The table below gives the defect formation energy and density of states near the Fermi level for 19 point defects in crystals that contain hafnium, all of them calculated with PBE in GPAW 26.7.0.

```
crystal     crystal structure                                      defect  defect formation energy (eV)  DOS within 0.4 eV of the Fermi level (states/eV per atom)
HfRh3              Cu3Au type                Rh vacancy, cell of 31 atoms                         2.411                                                      0.987
CaMg4Hf                 P-6m2                Hf vacancy, cell of 35 atoms                         0.517                                                      0.915
HfMoC                    P3m1                Mo vacancy, cell of 26 atoms                         3.829                                                      0.604
Hf2Al3Cu                 R-3m         Al-on-Cu antisite, cell of 24 atoms                        -0.288                                                      0.572
HfTaN2                  P-6m2                 N vacancy, cell of 35 atoms                         2.793                                                      0.366
HfTi2CN2               I4/mmm            H interstitial, cell of 31 atoms                         1.590                                                      0.356
HfTi5C3N3                  Pm   C vacancy (site 2 of 3), cell of 23 atoms                         1.216                                                      0.348
ZrHf4C5                  R-3m  Hf vacancy (site 1 of 2), cell of 29 atoms                         9.421                                                      0.324
Hf2TiCN2                 P3m1                 C vacancy, cell of 23 atoms                         1.548                                                      0.318
Hf2TiWSi8                C222            C interstitial, cell of 25 atoms                         2.550                                                      0.316
Hf3TiC4                  R-3m  Hf vacancy (site 1 of 2), cell of 31 atoms                         9.262                                                      0.296
HfTiC2                   R-3m                Hf vacancy, cell of 27 atoms                         8.679                                                      0.290
ZrHf3N4                I4/mmm            C interstitial, cell of 33 atoms                         4.323                                                      0.287
HfTiSi4                  Amm2         Hf-on-Ti antisite, cell of 30 atoms                         0.142                                                      0.278
HfTa4C5                  Immm  Ta vacancy (site 2 of 2), cell of 29 atoms                         4.737                                                      0.272
ZrHfCN                 P4/mmm            H interstitial, cell of 33 atoms                         1.481                                                      0.244
Zr4HfC2N3                R-3m  Zr vacancy (site 2 of 2), cell of 29 atoms                         5.729                                                      0.230
Zr2Hf3C2N3                 Cm  Hf vacancy (site 1 of 3), cell of 29 atoms                         4.957                                                      0.205
ZrHfC2                 P4/mmm         Zr-on-Hf antisite, cell of 32 atoms                         0.082                                                      0.149
```

In this table I find no clear relation between the defect formation energy and the density of states near the Fermi level. The reported defect energies apply to neutral defects and use the pure elements as the source and sink of atoms.